The following data cover 18 films that contain indium. For each, the table gives the band gap and electron affinity, calculated with r2SCAN in the unnamed code. All structures were first relaxed with PBE. Only then were the listed properties calculated, with a different method.

```
crystal            crystal structure    film  band gap (eV)  electron affinity (eV)
GaIn5As6(010)                     Cm  19.5 Å          0.559                   4.488
In5AsN4(100)                    Imm2   5.5 Å          0.602                   4.513
In2CO(11-20)                     R3m   3.7 Å          0.630                   4.530
In5As4N(11-20)                   R3m   6.3 Å          0.689                   4.422
GaIn3N4(010)                      Cm   8.7 Å          0.733                   4.821
InAs(110)                zinc blende   6.5 Å          0.783                   4.359
InCuSe2(110)                   I-42d   8.3 Å          0.785                   4.368
GaInN2(11-20)                    R3m  10.2 Å          0.865                   4.612
GaInSe3(11-20)                   R3c  13.6 Å          0.882                   5.268
GaIn4Sb5(11-20)                  R3m   9.3 Å          0.902                   3.899
GaIn2As2N(100)                  Imm2   7.8 Å          0.985                   4.163
In4P3N(11-20)                    R3m   8.1 Å          1.046                   4.454
Ga2InSbAs2(11-20)               P3m1   8.6 Å          1.179                   3.882
Ga5InAs3P3(10-10)               P31m   6.0 Å          1.229                   4.499
In5As2P3(010)                     Cm   8.6 Å          1.343                   3.995
In2AsP(11-20)                    R3m   4.3 Å          2.000                   3.487
AlGaIn3As3N2(010)                 Cm   3.9 Å          2.081                   3.574
Al5InN6(10-10)                  P31m  14.4 Å          2.909                   3.337
```

Broadly, the band gap moves against the electron affinity: a larger electron affinity mostly goes with a smaller band gap. Compare GaInSe3(11-20) with GaIn5As6(010): the electron affinity of GaInSe3(11-20) is larger (5.268 eV against 4.488 eV), while its band gap is larger (0.882 eV against 0.559 eV). This runs against the tendency. Among these crystals the electron affinity is largest for GaInSe3(11-20) and smallest for Al5InN6(10-10), with values of 5.268 eV and 3.337 eV.